# Results for crystals of four elements: volume per atom and density

Calculations with PBE+D3(BJ) in GPAW give the volume per atom and density listed below for 12 crystals of four elements. Unlike the other columns, the mean atomic mass is not calculated but taken from the formula.

| crystal | mean atomic mass (u) | volume per atom (Å³) | density (g/cm³) |
|---|---|---|---|
| Si3GeC2O4 (C2) | 24 | 11.185 | 3.64 |
| WMoI2N2 (P-6m2) | 94 | 15.970 | 9.73 |
| TiNbSeS3 (P3m1) | 53 | 19.057 | 4.59 |
| WMoP2I2 (P-6m2) | 99 | 19.925 | 8.27 |
| Zr2HfSnS8 (P2/m) | 61 | 22.048 | 4.62 |
| TiSn2Se2S4 (P-3m1) | 63 | 22.078 | 4.78 |
| HfSnSeS3 (Cm) | 79 | 23.083 | 5.66 |
| Sn2Te2SeS (P3m1) | 101 | 26.855 | 6.22 |
| K2Na3CuSb2 (R3m) | 57 | 28.325 | 3.33 |
| ZrSnTe2Se2 (P2/m) | 104 | 28.436 | 6.06 |
| AlIn3TeSe3 (P3m1) | 92 | 29.030 | 5.26 |
| YTaIBr7 (P1) | 96 | 33.643 | 4.72 |

The mean atomic mass broadly follows the density: where the density is higher, the mean atomic mass is mostly higher too. An exception is found in WMoI2N2 and ZrSnTe2Se2: although the density of WMoI2N2 is higher (9.73 g/cm³ against 6.06 g/cm³), its mean atomic mass is lower than that of ZrSnTe2Se2 (94 u against 104 u).

ZrSnTe2Se2 is less dense than WMoI2N2 despite its heavier atoms. Since density is the mean atomic mass over the volume per atom, this follows from the larger volume per atom of ZrSnTe2Se2, 28.436 Å³ against 15.970 Å³. For TiSn2Se2S4 and YTaIBr7, the density is nearly equal (4.78 g/cm³ and 4.72 g/cm³), while the mean atomic mass differs markedly (63 u and 96 u). The mean density is 7.57 g/cm³ for the 3 crystals that contain iodine and 4.91 g/cm³ for the others.